Using PBEsol as implemented in VASP 6.6.1, the Grüneisen parameter, minimum optical phonon frequency, longitudinal speed of sound and basal-plane Drude plasma energy of 6 crystals that contain aluminium were calculated. The results are shown below.

| crystal | Grüneisen parameter at 300 K | min. optical phonon at Γ (cm⁻¹) | longitudinal speed of sound (km/s) | basal-plane Drude plasma energy (eV) |
|---|---|---|---|---|
| SrAl2Si2 (P-3m1) | 1.182 | 107 | 6.207 | 2.36 |
| TaAl3 (I4/mmm) | 1.560 | 163 | 6.398 | 1.93 |
| Al3CoNiRu (P4mm) | 1.743 | 140 | 7.052 | 4.38 |
| Al3Cu2 (P-3m1) | 1.892 | 124 | 6.122 | 6.37 |
| AlNiCu (P3m1) | 2.061 | 111 | 5.775 | 5.37 |
| AlCuAg (P3m1) | 2.371 | 82 | 4.778 | 7.41 |

Crystals with a larger Grüneisen parameter mostly also have a higher basal-plane Drude plasma energy. Not every pair follows the pattern. For TaAl3 and SrAl2Si2, the Grüneisen parameters are 1.560 and 1.182, so TaAl3 has the larger Grüneisen parameter, yet the basal-plane Drude plasma energies are 1.93 eV and 2.36 eV, and the basal-plane Drude plasma energy of TaAl3 is the lower one. The 3 crystals that contain copper have a mean Grüneisen parameter of 2.108, and the others one of 1.495.